### Data on crystals of space group Imma that contain gallium: formation energy, lattice parameter c, lattice parameter b and volume per atom

For 6 crystals of space group Imma that contain gallium, the formation energy, lattice parameter c, lattice parameter b and volume per atom given here were obtained from PBE calculations carried out with GPAW.

| crystal | formation energy (eV/atom) | c (Å) | b (Å) | volume per atom (Å³) |
|---|---|---|---|---|
| LuGaGe | -0.38 | 7.86 | 5.756 | 19.788 |
| GaTlAu | -0.07 | 6.97 | 6.401 | 22.414 |
| LuGaSn | -0.31 | 7.93 | 6.693 | 23.304 |
| LuGaPb | -0.16 | 8.02 | 7.143 | 25.221 |
| LuGaSb | -0.35 | 7.73 | 7.726 | 24.644 |
| ScHfAlGa | -0.40 | 6.13 | 8.039 | 18.867 |

Of all the crystals in the table, LuGaPb shows the largest volume per atom (25.221 Å³) and ScHfAlGa the smallest (18.867 Å³). In general, a larger volume per atom goes along with a larger lattice parameter c in this set. This is not without exceptions. GaTlAu, whose volume per atom of 22.414 Å³ is larger than that of LuGaGe (19.788 Å³), has a lattice parameter c of 6.97 Å, which is smaller than the 7.86 Å of LuGaGe. The volume per atom increases step by step along the series LuGaGe 19.788 Å³, LuGaSn 23.304 Å³, LuGaPb 25.221 Å³.